Maximum atomic spin moments across crystals that contain iron

The numbers in this table are calculated, not measured: maximum atomic spin moments for 10 crystals that contain iron, from PBE runs in VASP 6.6.1. All geometries had been relaxed with PBEsol before this step. The mean atomic mass doesn't depend on the calculations at all. It follows from the formula.

| crystal | structure | mean atomic mass (u) | max. spin moment of an atom (μB) |
|---|---|---|---|
| Fe4Co6NiPt | Fmm2 | 69 | 2.6 |
| Cd13Fe | C2/m | 108 | 2.1 |
| FeHgSb2 | P-3m1 | 125 | 1.3 |
| MgFeF4 | Cmmm | 26 | 3.7 |
| ZrFe2 | cubic Laves | 68 | 1.8 |
| AlFeCoNi | P4mm | 50 | 2.8 |
| GaFe2BiO6 | R3 | 49 | 3.7 |
| GaFeO3 | R32 | 35 | 4.0 |
| FeSbTeC | Pmn2_1 | 79 | 1.8 |
| Mn2Fe2Ni7Pt5 | P2 | 100 | 3.4 |

The maximum atomic spin moment runs from 1.3 μB for FeHgSb2 up to 4.0 μB for GaFeO3. In most cases the crystal with the higher mean atomic mass has the smaller maximum atomic spin moment. Mn2Fe2Ni7Pt5 and ZrFe2 don't fit this. The mean atomic mass of Mn2Fe2Ni7Pt5 is higher (100 u vs. 68 u), but its maximum atomic spin moment of 3.4 μB is larger than the 1.8 μB of ZrFe2.